## Table of densities of states near the Fermi level, crystals of three elements

The table below lists densities of states near the Fermi level for 10 crystals of three elements, calculated with PBE+rVV10L in VASP. Structures were not relaxed at this level but taken from a PBE+D3(BJ) relaxation. Note on the mass column: it is determined by the formula and involves no calculation.

| crystal | structure | mean atomic mass (u) | DOS within 0.2 eV of the Fermi level (states/eV per atom) |
|---|---|---|---|
| TiSnSe4 | P-3m1 | 80 | 0.22 |
| B2PN | P3m1 | 17 | 0.14 |
| TaNF | P3m1 | 71 | 0.83 |
| Ga2PN | P3m1 | 46 | 0.22 |
| NbTeSe | P6_3mc | 100 | 1.00 |
| Zr2TeS3 | P3m1 | 68 | 0.51 |
| TaPF | P3m1 | 77 | 0.63 |
| TaAsF | P3m1 | 92 | 0.29 |
| B3SbN4 | Pmm2 | 26 | 0.24 |
| NbTeSe | P-3m1 | 100 | 0.99 |

Of all entries, NbTeSe (P6_3mc) has the highest density of states near the Fermi level, at 1.00 states/eV per atom. B2PN has the lowest, at 0.14 states/eV per atom. Mean atomic mass tends to follow density of states near the Fermi level: the entries with a higher density of states near the Fermi level mostly show a higher mean atomic mass. TaNF goes against this: its density of states near the Fermi level is higher than that of TaAsF (0.83 states/eV per atom against 0.29 states/eV per atom), yet its mean atomic mass is lower (71 u against 92 u).